Calculated values of Fermi velocity and density of states near the Fermi level for 13 crystals of two elements follow. Method: rVV10. Program: VASP 6.6.1. All structures had been relaxed with PBE prior to the calculations. The mean atomic mass requires no calculation beyond the formula.

```
crystal  structure  mean atomic mass (u)  mean Fermi velocity (×10⁵ m/s)  DOS within 0.2 eV of the Fermi level (states/eV per atom)
CoPt        P4/mmm                 127.0                            3.88                                                       1.11
ZrN      rock salt                  52.6                            9.99                                                       0.34
TiAs     NiAs type                  61.4                            2.55                                                       0.86
IrRu       WC type                 146.6                            5.11                                                       0.96
MnAs     NiAs type                  64.9                            3.18                                                       0.75
FeNi        P4/mmm                  57.3                            4.48                                                       0.65
NiAs     NiAs type                  66.8                            5.35                                                       0.59
MoB2        P6/mmm                  39.2                            6.41                                                       0.50
CrMo2       I4/mmm                  81.3                            5.66                                                       0.71
CoSi2     fluorite                  38.4                            7.31                                                       0.35
WMo           Cmmm                 139.9                            7.59                                                       0.53
WGe2        I4/mmm                 109.7                            4.65                                                       0.32
TiN      rock salt                  30.9                            6.90                                                       0.43
```

In most cases, the Fermi velocity is lower where the density of states near the Fermi level is higher. WMo has a higher density of states near the Fermi level than WGe2 (0.53 states/eV per atom against 0.32 states/eV per atom). Its Fermi velocity is nevertheless higher: 7.59 ×10⁵ m/s against 4.65 ×10⁵ m/s. Range of the density of states near the Fermi level: from 0.32 states/eV per atom for WGe2 to 1.11 states/eV per atom for CoPt.